**Ionisation energy and minimum direct gap of films that contain aluminium**

Below are ionisation energy and minimum direct gap of 10 films that contain aluminium, calculated with PBEsol using the unnamed plane-wave code.

| crystal | crystal structure | film | ionisation energy (eV) | minimum direct gap (eV) |
|---|---|---|---|---|
| Sc4AlInN6(010) | C2/m | 9.4 Å | 3.573 | 0.96 |
| ScAlN2(110) | P4/mmm | 17.2 Å | 3.665 | 1.00 |
| Al3BiAs2(100) | I-4m2 | 8.3 Å | 4.590 | 0.81 |
| AlGaAg2As2I2(100) | C2 | 15.3 Å | 4.876 | 0.86 |
| Al2GaSb3(11-20) | P3m1 | 4.3 Å | 5.043 | 1.36 |
| Al4GaSb5(100) | Imm2 | 4.3 Å | 5.093 | 1.35 |
| AlGaIn2As3P(010) | Cm | 10.3 Å | 5.106 | 1.08 |
| Al3InN4(11-20) | P3m1 | 4.8 Å | 5.283 | 1.14 |
| AlGa3P2N2(010) | Cm | 8.8 Å | 5.378 | 1.52 |
| NbAlO4(010) | Pnc2 | 4.6 Å | 8.753 | 3.91 |

NbAlO4(010) has the largest minimum direct gap (3.91 eV), Al3BiAs2(100) the smallest (0.81 eV). The minimum direct gap and the ionisation energy tend to move together: larger minimum direct gap, higher ionisation energy. One exception is Sc4AlInN6(010). Its minimum direct gap is larger than that of Al3BiAs2(100) (0.96 eV vs 0.81 eV), but its ionisation energy is lower (3.573 eV vs 4.590 eV).